# Germanium vacancies: maximum shift of a host atom, outward shift of the neighbours, defect formation energy and density of states near the Fermi level

For 14 germanium vacancies I calculated the maximum shift of a host atom, outward shift of the neighbours, defect formation energy and density of states near the Fermi level with r2SCAN, using the unnamed plane-wave code, and collected the results in the table below.

| crystal | crystal structure | defect | max. shift of a host atom (Å) | mean outward shift of neighbours (Å) | defect formation energy (eV) | DOS within 0.4 eV of the Fermi level (states/eV per atom) |
|---|---|---|---|---|---|---|
| Zr3Ti3SiGe2 | P-62m | Ge vacancy, cell of 26 atoms | 0.04 | 0.01 | 4.326 | 0.665 |
| Ti10Si3Ge3 | P-62m | Ge vacancy, cell of 31 atoms | 0.09 | -0.03 | 4.076 | 0.770 |
| Ta3Ge | Pm-3n | Ge vacancy, cell of 31 atoms | 0.03 | 0.03 | 3.894 | 0.920 |
| Sc5Ta5Ge6 | Pm | Ge vacancy (site 1 of 6), cell of 31 atoms | 0.39 | 0.00 | 3.586 | 0.603 |
| Sc4Co7Ge6 | Im-3m | Ge vacancy, cell of 33 atoms | 0.21 | 0.03 | 3.461 | 0.685 |
| Nb5Ge3B | P6_3/mcm | Ge vacancy, cell of 35 atoms | 0.08 | -0.03 | 2.983 | 0.469 |
| GaFe3Ge2 | P6/mmm | Ge vacancy, cell of 35 atoms | 0.09 | -0.02 | 2.253 | 0.470 |
| Si3Ge4C | R3m | Ge vacancy (site 4 of 4), cell of 31 atoms | 0.20 | -0.18 | 2.164 | 0.167 |
| TiSiGe | Fdd2 | Ge vacancy, cell of 35 atoms | 0.19 | -0.05 | 1.992 | 0.429 |
| SiGeSn2 | P3m1 | Ge vacancy (next to 3 Si and 1 Sn), cell of 31 atoms | 2.05 | -0.51 | 1.963 | 0.198 |
| Si3Ge2SnC2 | P3m1 | Ge vacancy (site 2 of 2), cell of 31 atoms | 0.40 | -0.30 | 1.913 | 0.166 |
| WSiGe | Cm | Ge vacancy (next to 2 Ge, 3 Si and 5 W), cell of 35 atoms | 0.20 | -0.05 | 1.622 | 0.290 |
| Ge7Sn | R3m | Ge vacancy (site 1 of 7), cell of 31 atoms | 0.32 | -0.29 | 1.485 | 0.162 |
| Si2GeC | P3m1 | Ge vacancy, cell of 35 atoms | 0.52 | -0.39 | -0.803 | 0.128 |

The defect formation energy ranges from -0.803 eV for the Ge vacancy in Si2GeC up to 4.326 eV for the Ge vacancy in Zr3Ti3SiGe2. On the whole, defect formation energy and density of states near the Fermi level rise together here. Where the defect formation energy is higher, the density of states near the Fermi level is usually higher as well. For the Ge vacancy in Zr3Ti3SiGe2 and the Ge vacancy in Ta3Ge, the defect formation energy is 4.326 eV and 3.894 eV, and the density of states near the Fermi level is 0.665 states/eV per atom and 0.920 states/eV per atom. Here the crystal with the higher defect formation energy has the lower density of states near the Fermi level, against the tendency. Among the 3 crystals that contain carbon, the mean defect formation energy is 1.091 eV. The remaining crystals give 2.876 eV. All defects here are neutral. Their energies refer to atoms exchanged with the pure elements.